The following table brings together 8 crystals of space group P6_3/mmc that contain oxygen, with band gap and volume per atom for each, as calculated with PBE in the program Quantum ESPRESSO.

```
crystal  band gap (eV)  volume per atom (Å³)
GaInO2            0.00                  13.2
MnInO3            0.00                  12.0
Cs2O              0.76                  32.3
LiNbO2            1.63                   9.7
SrTiO3            1.83                  12.6
GeO2              2.57                  21.4
LaAlO3            3.33                  13.8
LiAlO2            3.92                  10.0
```

The volume per atom and the band gap show no clear connection in this table.

As a rule, PBE yields band gaps somewhat smaller than those obtained by measurement.